**Computed mean nearest-neighbour distance, minimum optical phonon frequency and maximum zone-centre phonon frequency without LO shift for crystals of three elements**

The mean nearest-neighbour distance, minimum optical phonon frequency and maximum zone-centre phonon frequency without LO shift reported here for 12 crystals of three elements are calculated values. They were obtained with VASP, using PBEsol+U. Mean atomic masses were obtained from the chemical formulas rather than from the calculations.

| crystal | mean atomic mass (u) | mean nearest-neighbour distance (Å) | min. optical phonon at Γ (cm⁻¹) | max. phonon at Γ, no LO shift (cm⁻¹) |
|---|---|---|---|---|
| NbFeSb (half-Heusler) | 90 | 2.54 | 208.8 | 266.3 |
| Zn2TeSe (P3m1) | 84 | 2.46 | 42.9 | 213.2 |
| CuAgSe (Cmcm) | 83 | 2.42 | 17.3 | 228.9 |
| VCu3Se4 (P-43m) | 70 | 2.36 | 64.0 | 357.2 |
| ZnCdO2 (P4/mmm) | 52 | 2.24 | −169.7 | 514.9 |
| SrMoO3 (cubic perovskite) | 46 | 2.15 | 104.5 | 655.2 |
| CaMoO3 (cubic perovskite) | 37 | 2.12 | −72.8 | 702.4 |
| TiSnO4 (I-4m2) | 38 | 2.00 | 156.1 | 745.5 |
| LaCuO2 (R-3m) | 59 | 1.94 | 115.8 | 637.5 |
| WMoO6 (Fm-3m) | 47 | 1.89 | −328.7 | 1024.1 |
| ZnSiN2 (P3m1) | 30 | 1.77 | 170.2 | 991.5 |
| HgSO4 (F-43m) | 49 | 1.59 | −146.6 | 1088.0 |

The mean nearest-neighbour distances and maximum zone-centre phonon frequencies without LO shift in the table are broadly anticorrelated: crystals with a larger mean nearest-neighbour distance mostly show a lower maximum zone-centre phonon frequency without LO shift. One deviation from the trend is found when CaMoO3 is compared with LaCuO2: with a larger mean nearest-neighbour distance (2.12 Å against 1.94 Å), CaMoO3 nevertheless has a maximum zone-centre phonon frequency without LO shift that is higher (702.4 cm⁻¹ against 637.5 cm⁻¹). The mean nearest-neighbour distance is largest for NbFeSb (2.54 Å) and smallest for HgSO4 (1.59 Å). In the table of phonon frequencies, negative values denote imaginary frequencies, which indicate that the structure is not stable in this form.